### The density of states near the Fermi level and maximum shift of a host atom of zirconium vacancies

The table below lists the density of states near the Fermi level and maximum shift of a host atom of 9 zirconium vacancies, as calculated with r2SCAN in VASP 6.6.1.

```
crystal	crystal structure	defect	DOS within 0.4 eV of the Fermi level (states/eV per atom)	max. shift of a host atom (Å)
ZrAg	R-3m	Zr vacancy, cell of 31 atoms	0.83	0.605
Zr2Ir	I4/mcm	Zr vacancy, cell of 23 atoms	0.97	0.215
ZrSi2	Cmcm	Zr vacancy, cell of 29 atoms	0.23	0.184
ZrTa2C3	Immm	Zr vacancy, cell of 29 atoms	0.23	0.128
ZrAl2	P6_3/mmc	Zr vacancy, cell of 35 atoms	0.33	0.122
ZrNbC2	R-3m	Zr vacancy, cell of 27 atoms	0.23	0.093
Zr2TaC3	P-3m1	Zr vacancy, cell of 23 atoms	0.27	0.088
ZrHf3N4	P4/mmm	Zr vacancy, cell of 31 atoms	0.25	0.080
Zr4HfTiSi4	P4/m	Zr vacancy, cell of 29 atoms	0.73	0.055
```

No clear relation between the density of states near the Fermi level and the maximum shift of a host atom was apparent in this table. Of the crystals in the table, the Zr vacancy in ZrAg had the largest maximum shift of a host atom, at 0.605 Å, and the Zr vacancy in Zr4HfTiSi4 the smallest, at 0.055 Å.